**Calculated band gap and effective electron mass for crystals of space group R-3c**

Let's look at 10 crystals of space group R-3c. We use SIESTA with PBEsol to calculate their band gap and effective electron mass, and the table sums them up. Unlike the other columns, the mean atomic mass follows from the formula rather than from the calculations. Keep in mind that PBEsol usually underestimates band gaps compared with measurements.

| crystal | mean atomic mass (u) | band gap (eV) | electron mass (mₑ) |
|---|---|---|---|
| ScAlO3 | 24 | 3.953 | 2.101 |
| CdCS3 | 44 | 0.683 | 0.495 |
| Lu2O3 | 80 | 3.936 | 0.380 |
| ZnCO3 | 25 | 3.753 | 0.703 |
| LaLuO3 | 72 | 3.811 | 0.586 |
| CdSe3C | 72 | 0.366 | 0.197 |
| Cs6Br4O | 103 | 2.092 | 0.332 |
| LaScO3 | 46 | 3.995 | 1.064 |
| Y2O3 | 45 | 4.399 | 0.495 |
| AlInO3 | 38 | 1.959 | 0.273 |

When the band gap goes up, the effective electron mass mostly goes up with it. One exception shows up with Y2O3 and ZnCO3: Y2O3 has the larger band gap (4.399 eV against 3.753 eV), and still its effective electron mass is smaller, 0.495 mₑ against 0.703 mₑ. Another pair that doesn't fit is Cs6Br4O and CdCS3. If you put their numbers side by side, the band gap is 2.092 eV for Cs6Br4O and 0.683 eV for CdCS3, so Cs6Br4O has the larger band gap. The effective electron mass, though, is 0.332 mₑ for Cs6Br4O and 0.495 mₑ for CdCS3, which makes it smaller for Cs6Br4O. Y2O3 has the largest band gap in the table, 4.399 eV, and CdSe3C has the smallest, 0.366 eV. The band gap doesn't separate ScAlO3 from LaScO3 (3.953 eV against 3.995 eV), but the effective electron mass does: 2.101 mₑ against 1.064 mₑ.